Calculated effective electron mass and minimum direct gap: crystals that contain germanium

Here 10 crystals that contain germanium are listed with effective electron mass and minimum direct gap. These values were calculated in VASP 6.6.1 with PBE. These calculations start from structures relaxed with PBEsol. No calculation enters the mean atomic mass. It is fixed by the composition.

\begin{tabular}{lrrrr}
\hline
crystal & structure & mean atomic mass (u) & electron mass (mₑ) & minimum direct gap (eV) \\
\hline
Si2GeO6 & C2 & 25 & 0.531 & 4.711 \\
HfGe2SnO6 & P4/m & 54 & 0.361 & 1.911 \\
GePbSeS & Pmn2\_1 & 98 & 0.150 & 0.402 \\
GeSn2N4 & Pm & 52 & 0.144 & 0.524 \\
Ge3Sn3N8 & R3 & 49 & 0.133 & 0.728 \\
HfSi2GeO8 & C2 & 36 & 0.627 & 4.420 \\
HfSi2GeO8 & I-4m2 & 36 & 0.375 & 1.637 \\
Al4GeO8 & C2/m & 24 & 0.412 & 3.907 \\
Na4GeO4 & P-1 & 25 & 0.404 & 3.050 \\
HfSiGe4N8 & C2/m & 44 & 0.215 & 1.050 \\
\hline
\end{tabular}

At 0.627 mₑ, HfSi2GeO8 (C2) has the largest effective electron mass in the table. At the other end stands Ge3Sn3N8, with 0.133 mₑ. A larger minimum direct gap mostly goes with a larger effective electron mass. This is a tendency, not a strict rule.

One exception is Ge3Sn3N8. Its minimum direct gap of 0.728 eV exceeds the 0.402 eV of GePbSeS. Its effective electron mass, 0.133 mₑ, is nevertheless smaller than the 0.150 mₑ of GePbSeS. Split the table by whether the crystals contain oxygen. The 6 that do have a mean effective electron mass of 0.452 mₑ. The others have a mean of 0.161 mₑ.